### Crystals with the zinc-blende structure: transverse speed of sound and lattice thermal conductivity at 300 K

For 8 crystals with the zinc-blende structure, the transverse speed of sound and lattice thermal conductivity at 300 K were calculated with PBEsol, using the unnamed plane-wave code. The results are gathered in the table below.

```
crystal  transverse speed of sound (km/s)  lattice thermal conductivity at 300 K (W/(m K))
SiC                                   7.6                                              452
GaP                                   3.6                                              103
AlAs                                  3.3                                               73
GaAs                                  2.9                                               38
InP                                   2.6                                               66
InSb                                  1.9                                               14
CdS                                   1.9                                               16
CdTe                                  1.6                                                7
```

Of all the crystals listed, SiC has the highest lattice thermal conductivity at 300 K, at 452 W/(m K). The lowest lattice thermal conductivity at 300 K belongs to CdTe, at 7 W/(m K). If we compare the transverse speed of sound with the lattice thermal conductivity at 300 K, we see a general tendency for a higher transverse speed of sound to come with a higher lattice thermal conductivity at 300 K. GaAs and InP are one example that goes against this tendency. GaAs has the higher transverse speed of sound (2.9 km/s against 2.6 km/s), but its lattice thermal conductivity at 300 K is lower: 38 W/(m K) against 66 W/(m K).